The table below holds the longitudinal speed of sound, band gap and bulk modulus of 7 crystals of four elements, obtained from PBE calculations performed in the unnamed code.

\begin{tabular}{lrrrr}
\hline
crystal & structure & longitudinal speed of sound (km/s) & band gap (eV) & bulk modulus (GPa) \\
\hline
HfTiPb2O6 & P4mm & 4.07 & 2.5 & 91 \\
LaInCu2O4 & C2/m & 4.97 & 1.1 & 105 \\
Ca2Be4AsP3 & Cm & 7.32 & 0.7 & 79 \\
Sn4TeSe2S5 & Cm & 3.55 & 0.2 & 34 \\
YCd4BiO4 & P4/mmm & 3.70 & 0.0 & 69 \\
K2TaBiO6 & P4/mmm & 5.95 & 0.0 & 113 \\
CaMgNb2P4 & P4/mmm & 6.65 & 0.0 & 110 \\
\hline
\end{tabular}

The band gap varies without a discernible dependence on the bulk modulus.